Layer spacing and mean nearest-neighbour distance across sheets that contain oxygen

The table we put together listed the layer spacing and mean nearest-neighbour distance of 6 sheets that contain oxygen, all calculated with rev-vdW-DF2 in VASP.

| crystal | form | layer spacing (Å) | mean nearest-neighbour distance (Å) |
|---|---|---|---|
| GeO | 3 layers | 4.427 | 2.0825 |
| SnO | 5 layers | 4.880 | 2.2451 |
| AgPb4ClO4 | 2 layers | 6.287 | 2.3059 |
| LiSbO2 | 4 layers | 4.262 | 1.9954 |
| MgSn2O3 | 2 layers | 4.939 | 2.1122 |
| SnPbO2 | 3 layers | 5.078 | 2.2776 |

On the whole, mean nearest-neighbour distance and layer spacing moved together here. Where the mean nearest-neighbour distance was larger, the layer spacing was mostly larger. An exception we marked was SnO. Its mean nearest-neighbour distance of 2.2451 Å was larger than the 2.1122 Å of MgSn2O3, but its layer spacing of 4.880 Å came out smaller than the 4.939 Å of MgSn2O3. For mean nearest-neighbour distance, the range ran from 1.9954 Å for LiSbO2 up to 2.3059 Å for AgPb4ClO4.